Results for crystals that contain titanium: density of states near the Fermi level and volume per atom

For 8 crystals that contain titanium, we calculated the density of states near the Fermi level and volume per atom with RPBE, using SIESTA. The results are collected in the table.

\begin{tabular}{lrrr}
\hline
crystal & structure & DOS within 0.2 eV of the Fermi level (states/eV per atom) & volume per atom (Å³) \\
\hline
ZrTiNi2 & Heusler & 1.36 & 15.280 \\
TiWSi & P-62m & 0.92 & 15.463 \\
TiNbCu2 & Pmm2 & 0.76 & 15.355 \\
TiNi2B & Heusler & 0.76 & 10.915 \\
TiMoN2 & P4/mmm & 0.63 & 10.086 \\
ZrTi2N2O & I4mm & 0.53 & 10.934 \\
ZrTi3N4 & Pm-3m & 0.45 & 10.547 \\
HfTiSi4 & F222 & 0.35 & 15.518 \\
\hline
\end{tabular}

The volume per atom and the density of states near the Fermi level vary here without any evident relation to each other.